The table lists the distance to the site's neighbours and substitution energy of 9 point defects in crystals that contain sulfur, calculated with PBE in VASP 6.6.1.

| crystal | crystal structure | defect | mean distance to neighbours (Å) | substitution energy (eV) |
|---|---|---|---|---|
| SnSeS | C2 | Sb-doped, cell of 24 atoms | 2.98 | 1.6 |
| CaS | R-3m | Cl-doped, +1.2% biaxial strain in the (111) plane, cell of 32 atoms | 2.97 | 0.8 |
| Sn2TeS3 | Ima2 | Cl-doped, cell of 24 atoms | 2.89 | −0.8 |
| Mg2SnS4 | Pnma | Na-doped, cell of 28 atoms | 2.82 | 2.2 |
| ZnHgTeS | R3m | Li-doped, cell of 28 atoms | 2.57 | −1.2 |
| Li2S | antifluorite | Ni-doped, cell of 48 atoms | 2.41 | 2.8 |
| ZnCd2S3 | P3m1 | Al-doped, cell of 36 atoms | 2.34 | 0.4 |
| Zn2CdS3 | P3m1 | Al-doped, cell of 36 atoms | 2.32 | 0.6 |
| AlCuS2 | I-42d | Ga-doped, cell of 32 atoms | 2.32 | 1.0 |

The highest substitution energy belongs to Ni-doped Li2S, at 2.8 eV, while Li-doped ZnHgTeS has the lowest, at −1.2 eV. For these crystals, knowing the distance to the site's neighbours says little about the substitution energy. Taking the 3 crystals that contain zinc separately, their mean substitution energy is −0.1 eV, compared with 1.3 eV for the remaining crystals.